Crystals of space group P4/mmm that contain iridium: calculated c-axis product of resistivity and mean free path, c-axis Drude plasma energy and density

Below are 6 crystals of space group P4/mmm that contain iridium. Their c-axis product of resistivity and mean free path, c-axis Drude plasma energy and density come from PBEsol calculations carried out in Quantum ESPRESSO 7.5.

| crystal | c-axis product of resistivity and mean free path (×10⁻¹⁶ Ω m²) | c-axis Drude plasma energy (eV) | density (g/cm³) |
|---|---|---|---|
| TiAgIr2 | 13.316 | 3.56 | 15.330 |
| NbRhIr2 | 11.869 | 5.43 | 16.638 |
| CuIr | 5.247 | 6.37 | 16.527 |
| PdIr | 4.669 | 7.54 | 17.395 |
| NbIr | 6.005 | 7.87 | 15.241 |
| PtIr | 3.546 | 9.10 | 22.166 |

The c-axis product of resistivity and mean free path and the density tend to move in opposite directions: a larger c-axis product of resistivity and mean free path usually means a lower density. TiAgIr2 and NbIr go against this tendency: TiAgIr2 has the larger c-axis product of resistivity and mean free path (13.316 ×10⁻¹⁶ Ω m² against 6.005 ×10⁻¹⁶ Ω m²), yet its density, 15.330 g/cm³, is higher than that of NbIr, 15.241 g/cm³. Of all entries, PtIr has the highest density (22.166 g/cm³) and NbIr has the lowest (15.241 g/cm³).